For 10 crystals of space group P4mm that contain oxygen, the band gap, density and mean nearest-neighbour distance were calculated with PBE using Quantum ESPRESSO 7.5, and the results are collected in the following table. The mean atomic mass in the table is not a result of the calculations but follows from the formula.

| crystal | band gap (eV) | mean atomic mass (u) | density (g/cm³) | mean nearest-neighbour distance (Å) |
|---|---|---|---|---|
| LiNbO3 | 1.99 | 30 | 3.81 | 1.9279 |
| BaTi2PbO6 | 1.94 | 54 | 6.31 | 2.0203 |
| RbNbO3 | 1.64 | 45 | 4.43 | 2.1038 |
| CsNbO3 | 1.61 | 55 | 4.90 | 2.1295 |
| KNbO3 | 1.59 | 36 | 4.46 | 2.0991 |
| BaCaNb2O6 | 0.00 | 46 | 5.58 | 2.1669 |
| HgBiO2 | 0.00 | 110 | 9.28 | 2.2946 |
| BaSrZrNbO6 | 0.00 | 51 | 5.87 | 2.2243 |
| NiBiO3 | 0.00 | 63 | 8.89 | 2.0103 |
| InCuO2 | 0.00 | 53 | 6.64 | 2.0728 |

Where the density is higher, the band gap is mostly smaller. Compared with KNbO3, BaTi2PbO6 has the higher density (6.31 g/cm³ against 4.46 g/cm³). Even so, its band gap is larger: 1.94 eV against 1.59 eV.